### Band gaps calculated for crystals that contain oxygen

Listed here are 7 crystals that contain oxygen together with their band gaps, which were obtained from PBEsol calculations in FLEUR MaX-R8.1. Before these calculations, the structures had been relaxed with r2SCAN. No calculation is involved in the mean atomic mass, which follows from the composition given by the formula.

| crystal | structure | band gap (eV) | mean atomic mass (u) |
|---|---|---|---|
| BiO2 | P4_2/mnm | 0.000 | 80.33 |
| Y6Al2O | Fm-3m | 0.000 | 67.04 |
| KTaO3 | R-3 | 4.611 | 53.61 |
| Mg2ZnCdO4 | P4/mmm | 0.174 | 36.30 |
| Y2CuAgO4 | P-6m2 | 2.154 | 51.65 |
| AlHO2 | Pa-3 | 5.503 | 15.00 |
| Ag2O | CdI2 type | 0.000 | 77.25 |

Crystals with a larger band gap tend to have a lower mean atomic mass. This does not hold for KTaO3 compared with Mg2ZnCdO4. With a larger band gap, 4.611 eV versus 0.174 eV, KTaO3 nonetheless has a higher mean atomic mass, 53.61 u versus 36.30 u.

With PBEsol, calculated band gaps are usually smaller than the measured values.